Crystals that contain germanium compared by minimum direct gap and effective hole mass

The 7 crystals that contain germanium in this table are compared by minimum direct gap and effective hole mass. The calculations used rev-vdW-DF2 and were run in Quantum ESPRESSO 7.5. Unlike the calculated properties, the mean atomic mass requires nothing beyond the formula.

| crystal | minimum direct gap (eV) | hole mass (mₑ) | mean atomic mass (u) |
|---|---|---|---|
| YGe2SbTe5 (P3m1) | 0.516 | 0.152 | 110 |
| Ge5Sn3Se5S3 (Pm) | 0.752 | 0.371 | 76 |
| GeSn3O4 (P2_1) | 1.455 | 1.166 | 62 |
| ZrGeO3 (I4/m) | 1.986 | 1.666 | 42 |
| Ge2OF2 (C2/m) | 3.442 | 0.898 | 40 |
| MgGe3O4 (Amm2) | 1.817 | 1.548 | 38 |
| MgGeO2 (C2/m) | 2.691 | 0.686 | 32 |

In most of the table, where the mean atomic mass is higher, the minimum direct gap is smaller. Compare ZrGeO3 (mean atomic mass 42 u, minimum direct gap 1.986 eV) with MgGe3O4 (mean atomic mass 38 u, minimum direct gap 1.817 eV). The mean atomic mass is higher for ZrGeO3, but the minimum direct gap is larger, contrary to the tendency. No crystal in the table exceeds the minimum direct gap of Ge2OF2, which is 3.442 eV, and none falls below that of YGe2SbTe5, which is 0.516 eV.